# Table of band gap and mean nearest-neighbour distance: films that contain nitrogen

The table gives band gap and mean nearest-neighbour distance for 11 films that contain nitrogen, calculated with LDA in CP2K 2026.2.

| crystal | crystal structure | film | band gap (eV) | mean nearest-neighbour distance (Å) |
|---|---|---|---|---|
| Ti2N(001) | I4_1/amd | 8.7 Å | 0.000 | 2.0256 |
| ScN(001) | – | 11 Å, Sc at the surface | 0.000 | 2.1462 |
| TiN(001) | rock salt | 8.4 Å | 0.000 | 2.0140 |
| VN(11-20) | WC type | 9.5 Å | 0.000 | 1.9740 |
| AlN(110) | zinc blende | 7.8 Å | 2.513 | 1.8223 |
| ZrN(001) | rock salt | 6.8 Å | 0.000 | 2.2015 |
| InN(001) | rock salt | 9.3 Å | 0.000 | 2.2931 |
| B3AsN2(100) | Imm2 | 5.7 Å | 2.369 | 1.5180 |
| Si15P2N18(0001) | – | 7 Å, P at the surface | 1.412 | 1.7010 |
| Ti4CN3(010) | C2/m | 4.5 Å | 0.000 | 2.0368 |
| VMoN2(10-10) | P-3m1 | 4.9 Å | 0.000 | 1.9975 |

At the ends of the mean nearest-neighbour distance range stand B3AsN2(100), with 1.5180 Å, and InN(001), with 2.2931 Å. Mean nearest-neighbour distance and band gap tend to move in opposite directions in this table. AlN(110) and B3AsN2(100) go against this tendency. The mean nearest-neighbour distance of AlN(110) is 1.8223 Å and that of B3AsN2(100) is 1.5180 Å, but the band gap of AlN(110), 2.513 eV, is larger than that of B3AsN2(100), 2.369 eV.